## Calculated basal-plane lattice thermal conductivity at 300 K and mean nearest-neighbour distance of crystals of three elements

The table below lists basal-plane lattice thermal conductivity at 300 K and mean nearest-neighbour distance for 8 crystals of three elements, all calculated with PET-MAD-S 1.6+D3(BJ) in UPET 0.3.1.

```
crystal   structure  basal-plane lattice thermal conductivity at 300 K (W/(m K))  mean nearest-neighbour distance (Å)
AlInAs2       P-4m2                                                        26.76                                 2.50
InCuO2     P6_3/mmc                                                        14.63                                 1.91
GaInO3          R32                                                        10.62                                 2.02
Ga2CdS4         I-4                                                         7.24                                 2.32
NaZnAs       P4/nmm                                                         3.59                                 2.70
SbTeI          P3m1                                                         2.88                                 3.05
K2PdCl4      P4/mmm                                                         1.00                                 2.57
Rb2PdCl4     P4/mmm                                                         0.91                                 2.61
```

Between Rb2PdCl4, at 0.91 W/(m K), and AlInAs2, at 26.76 W/(m K), lie all other basal-plane lattice thermal conductivities at 300 K of the table. In most cases, a crystal whose basal-plane lattice thermal conductivity at 300 K is higher has a smaller mean nearest-neighbour distance. AlInAs2 runs against this tendency: its basal-plane lattice thermal conductivity at 300 K of 26.76 W/(m K) is higher than that of GaInO3 (10.62 W/(m K)), yet its mean nearest-neighbour distance, 2.50 Å, is larger than the 2.02 Å of GaInO3. Split by whether they contain indium, the crystals give mean basal-plane lattice thermal conductivities at 300 K of 17.34 W/(m K) for the 3 that do and 3.12 W/(m K) for the others.